**Bismuth-doped crystals: distance to the site's neighbours and change in volume per atom**

In this section we compare 11 bismuth-doped crystals. With PBEsol in the unnamed code, we calculate their distance to the site's neighbours and change in volume per atom, which the table lists.

| crystal | crystal structure | defect | mean distance to neighbours (Å) | change in volume (%) |
|---|---|---|---|---|
| CdSnO3 | Pnma | Bi-doped, cell of 40 atoms | 2.184 | 2.010 |
| ZnGa2O4 | spinel | Bi-doped, cell of 28 atoms | 2.200 | 6.687 |
| Mg3Zn2O5 | I4/mmm | Bi-doped, cell of 50 atoms | 2.313 | 4.874 |
| ZnS | zinc blende | Bi-doped, cell of 32 atoms | 2.591 | 3.034 |
| TiS2 | I4_1/amd | Bi-doped, cell of 24 atoms | 2.702 | 6.657 |
| WSi2 | P6_222 | Bi-doped, cell of 27 atoms | 2.760 | 4.163 |
| CdSe | zinc blende | Bi-doped, cell of 32 atoms | 2.833 | 2.721 |
| CdCuAgSiSe4 | I-4 | Bi-doped, cell of 32 atoms | 2.837 | 1.817 |
| Ti5Sn3 | P6_3/mcm | Bi-doped, cell of 32 atoms | 2.938 | 0.538 |
| TaW2C | R-3m | Bi-doped, cell of 28 atoms | 2.998 | 0.784 |
| GdSb | rock salt | Bi-doped, cell of 32 atoms | 3.118 | 0.381 |

Of all the crystals here, Bi-doped ZnGa2O4 shows the largest change in volume per atom, at 6.687 %, while Bi-doped GdSb shows the smallest change in volume per atom, at 0.381 %. The change in volume per atom and the distance to the site's neighbours mostly move in opposite directions: a larger change in volume per atom usually comes with a smaller distance to the site's neighbours. Compared with Bi-doped CdSnO3, Bi-doped TiS2 goes against the trend. It has a larger change in volume per atom, 6.657 % instead of 2.010 %, and still its distance to the site's neighbours of 2.702 Å is larger than the 2.184 Å of Bi-doped CdSnO3. Taking the 3 crystals that contain zinc as one group, we obtain a mean change in volume per atom of 4.865 %. The other crystals give 2.384 %. Bi-doped ZnGa2O4 and Bi-doped TiS2 have nearly the same change in volume per atom (6.687 % and 6.657 %), but their distances to the site's neighbours differ clearly (2.200 Å and 2.702 Å).